We look at 12 point defects in crystals that contain germanium in this table. The columns hold the distance to the site's neighbours, maximum gap near the Fermi level and change in volume per atom. Every value was calculated with CP2K 2026.2 using LDA.

<table>
<tr><th>crystal</th><th>crystal structure</th><th>defect</th><th>mean distance to neighbours (Å)</th><th>max. gap near the Fermi level (eV)</th><th>change in volume (%)</th></tr>
<tr><td>Si4Ge3</td><td>Imm2</td><td>B-doped, cell of 28 atoms</td><td>2.06</td><td>0.254</td><td>−3.19</td></tr>
<tr><td>Si7Ge</td><td>Pmm2</td><td>P-doped, cell of 32 atoms</td><td>2.32</td><td>0.409</td><td>−1.15</td></tr>
<tr><td>Cu2HgGeS4</td><td>Pmn2_1</td><td>Si-doped, cell of 32 atoms</td><td>2.14</td><td>0.250</td><td>−0.85</td></tr>
<tr><td>GeTe</td><td>R3m</td><td>Br-doped, cell of 32 atoms</td><td>3.03</td><td>0.335</td><td>−0.72</td></tr>
<tr><td>Si2GeC3</td><td>P3m1</td><td>P-doped, cell of 24 atoms</td><td>1.88</td><td>0.685</td><td>−0.69</td></tr>
<tr><td>SiGe2</td><td>F222</td><td>5% As, −1% biaxial strain in the (110) plane</td><td>2.43</td><td>0.441</td><td>−0.23</td></tr>
<tr><td>Ge4SnTe4S</td><td>R3m</td><td>I-doped, cell of 30 atoms</td><td>3.01</td><td>0.264</td><td>0.56</td></tr>
<tr><td>CdGeP2</td><td>I-42d</td><td>25% In</td><td>2.54</td><td>0.542</td><td>1.87</td></tr>
<tr><td>Ge3Sn3N8</td><td>Pm</td><td>12.5% C</td><td>2.01</td><td>0.395</td><td>2.20</td></tr>
<tr><td>GeO2</td><td>Pbcn</td><td>H-doped, cell of 24 atoms</td><td>1.98</td><td>2.240</td><td>2.41</td></tr>
<tr><td>Si3GeO8</td><td>Cmmm</td><td>8.33% Sb</td><td>2.03</td><td>2.538</td><td>4.40</td></tr>
<tr><td>Ge3N4</td><td>Fd-3m</td><td>S-doped, cell of 28 atoms</td><td>2.29</td><td>0.738</td><td>4.96</td></tr>
</table>

Which crystal has the largest maximum gap near the Fermi level? It is Si3GeO8 with 8.33% Sb, at 2.538 eV. The smallest belongs to Si-doped Cu2HgGeS4, at 0.250 eV. Now compare maximum gap near the Fermi level and change in volume per atom. Crystals with a larger maximum gap near the Fermi level mostly have a larger change in volume per atom as well. This is a tendency, not a strict rule. Here is a case that breaks the rule. P-doped Si2GeC3 has a maximum gap near the Fermi level of 0.685 eV, Ge3Sn3N8 with 12.5% C one of 0.395 eV. So the maximum gap near the Fermi level is larger for P-doped Si2GeC3. Its change in volume per atom is −0.69 %, though, and that is smaller than 2.20 % for Ge3Sn3N8 with 12.5% C.